Crystals that contain thallium: minimum direct gaps

For 8 crystals that contain thallium we have calculated the minimum direct gaps with r2SCAN0, using VASP 6.6.1, and the results are collected in the following table. The starting point for these calculations was a set of structures already relaxed with r2SCAN. The mean atomic mass in the table is not a result of the calculations but follows directly from the formula.

| crystal | minimum direct gap (eV) | mean atomic mass (u) |
|---|---|---|
| NaTlSe2 (R-3m) | 1.8 | 96 |
| NaTlS2 (R-3m) | 2.6 | 73 |
| Cs2Tl2Br3Cl3 (Fmm2) | 2.9 | 102 |
| NaTlO2 (R-3m) | 2.9 | 65 |
| TlPbI3 (Pnma) | 4.1 | 158 |
| TlPbBr3 (Pnma) | 4.5 | 130 |
| TlPbCl3 (Pnma) | 4.9 | 104 |
| CsScTl2F6 (I4/m) | 6.4 | 70 |

The minimum direct gap is largest for CsScTl2F6, where it reaches 6.4 eV, and smallest for NaTlSe2, where it comes to 1.8 eV. The minimum direct gap does not appear to follow the mean atomic mass in any clear way across this table. Among the crystals, 3 contain sodium. Their minimum direct gap averages 2.4 eV, and that of the others averages 4.6 eV. Although the mean atomic mass of Cs2Tl2Br3Cl3, 102 u, is close to that of TlPbCl3, 104 u, the minimum direct gap of the two is clearly different: 2.9 eV against 4.9 eV.